**Calculated volume per atom and basal-plane phonon-limited resistivity at 300 K for crystals of space group I4/mmm**

Calculations with PBEsol in the unnamed code give the volume per atom and basal-plane phonon-limited resistivity at 300 K of the 13 crystals of space group I4/mmm shown in the table.

| crystal | volume per atom (Å³) | basal-plane phonon-limited resistivity at 300 K (μΩ cm) |
|---|---|---|
| HfCd3 | 20.4 | 35 |
| SrPd2Ge2 | 19.4 | 35 |
| InAg3 | 17.7 | 5 |
| Ta3Nb2 | 17.6 | 15 |
| W2Mo | 15.6 | 5 |
| Ti3Ru2 | 14.5 | 8 |
| Hf2Nb2C3 | 13.1 | 59 |
| Cu3Au | 12.8 | 3 |
| Li2YB2C | 12.5 | 28 |
| VSi2 | 12.5 | 10 |
| Cu3Ge | 12.2 | 6 |
| NiCu2Pt | 12.1 | 7 |
| Zr2TiN3 | 11.1 | 24 |

Reading down the volume per atom column, the largest value is that of HfCd3, 20.4 Å³, and the smallest value is that of Zr2TiN3, 11.1 Å³. No clear trend connects the volume per atom with the basal-plane phonon-limited resistivity at 300 K for these crystals. The mean volume per atom is 12.4 Å³ over the 3 crystals that contain copper and 15.4 Å³ over the rest.